We calculated the maximum atomic spin moment, substitution energy and gap between filled and empty levels of 6 point defects in crystals that contain nitrogen with r2SCAN, using GPAW, and the results are collected in the table.

| crystal | crystal structure | defect | max. spin moment of an atom (μB) | substitution energy (eV) | gap between filled and empty levels (eV) |
|---|---|---|---|---|---|
| Zr3Ge3N8 | C2 | Al-doped, cell of 28 atoms | 0.072 | -1.33 | 0.00 |
| SiGe3Sn2N8 | Pm | Bi-doped, cell of 28 atoms | 0.118 | 3.48 | 0.00 |
| Sr2ZnN2 | I4/mmm | Y-doped, cell of 25 atoms | 0.060 | -1.10 | 0.00 |
| NaSnN | P6_3mc | In-doped, cell of 24 atoms | 0.115 | 0.69 | 0.67 |
| Si2GeN4 | P2_1/m | C-doped, cell of 28 atoms | 0.246 | 3.42 | 1.27 |
| Si3Ge3N8 | Pm | C-doped, cell of 28 atoms | 0.249 | 3.15 | 1.34 |

Grouping by whether they contain silicon, we find a mean gap between filled and empty levels of 0.87 eV for the 3 that do and 0.22 eV for those that do not. The gap between filled and empty levels and the maximum atomic spin moment tend to move together. A larger gap between filled and empty levels usually comes with a larger maximum atomic spin moment, but not in every case. One exception is In-doped NaSnN compared with Bi-doped SiGe3Sn2N8. Although the gap between filled and empty levels of In-doped NaSnN is larger, at 0.67 eV against 0.00 eV, its maximum atomic spin moment of 0.115 μB is smaller than the 0.118 μB of Bi-doped SiGe3Sn2N8. Here the defects are neutral, and the energies refer to exchange of atoms with the pure elements.